# Crystals of space group P-6m2 that contain tellurium: density and lattice parameter a

This entry gives density and lattice parameter a for 18 crystals of space group P-6m2 that contain tellurium. The values come from rev-vdW-DF2 calculations in VASP.

| crystal | density (g/cm³) | a (Å) |
|---|---|---|
| MgSnTe2 | 4.17 | 4.53 |
| SbTeBr | 6.27 | 3.73 |
| HfTeS | 7.39 | 3.64 |
| WMo3Te6S2 | 7.73 | 3.44 |
| MoSnTe4 | 7.15 | 3.62 |
| MoSnTe2Se2 | 6.91 | 3.68 |
| Re3MoTe8 | 9.01 | 3.63 |
| VMo3Te8 | 7.45 | 3.55 |
| HfMoTe2S2 | 7.44 | 3.31 |
| TaNbTe2Se2 | 7.83 | 3.53 |
| MoSnTe2S2 | 6.25 | 3.58 |
| NbMo3Te8 | 7.56 | 3.57 |
| GeSnTeSe | 4.86 | 3.93 |
| TiMoTe2Se2 | 6.59 | 3.45 |
| Al2TeSe | 3.83 | 3.93 |
| Ga2TeSe | 5.15 | 3.96 |
| Mo3SnTe8 | 7.47 | 3.55 |
| In2TeSe | 5.46 | 4.21 |

There is a tendency here. Crystals with a higher density usually have a smaller lattice parameter a. Re3MoTe8 goes against this: its density is higher than that of TiMoTe2Se2 (9.01 g/cm³ against 6.59 g/cm³), yet its lattice parameter a is larger (3.63 Å against 3.45 Å).

The density of Re3MoTe8 is 9.01 g/cm³, the highest here. The density of Al2TeSe is 3.83 g/cm³, the lowest here. Crystals that contain molybdenum number 10. On average their density is 7.36 g/cm³. For the remaining crystals it is 5.62 g/cm³.